Crystals of three elements compared by mean nearest-neighbour distance, effective electron mass and minimum direct gap

The table lists the mean nearest-neighbour distance, effective electron mass and minimum direct gap of 11 crystals of three elements, calculated with SCAN in VASP.

| crystal | structure | mean nearest-neighbour distance (Å) | electron mass (mₑ) | minimum direct gap (eV) |
|---|---|---|---|---|
| In2BN3 | P3m1 | 1.85 | 0.1 | 0.485 |
| GaB3P4 | P-43m | 2.05 | 0.3 | 0.715 |
| Cu2PbO2 | C2/c | 1.93 | 0.4 | 0.910 |
| InAgO2 | R-3m | 2.10 | 0.3 | 1.475 |
| Ca3SnSe4 | Pmmm | 2.97 | 0.2 | 1.567 |
| ZrWO5 | I4mm | 1.87 | 0.5 | 1.751 |
| GaCuO2 | R-3m | 1.89 | 0.5 | 2.177 |
| Mg4CdO5 | I-4m2 | 1.99 | 0.4 | 2.309 |
| K2SnCl6 | P2_1/c | 2.61 | 0.8 | 3.400 |
| TiSnO4 | Cc | 1.83 | 3.9 | 4.497 |
| LaAlO3 | R-3c | 2.02 | 0.7 | 4.529 |

Broadly, a larger minimum direct gap goes with a larger effective electron mass in this set. Ca3SnSe4 runs against this trend: its minimum direct gap is larger than that of Cu2PbO2 (1.567 eV against 0.910 eV), yet its effective electron mass, at 0.2 mₑ, is smaller than the 0.4 mₑ of Cu2PbO2.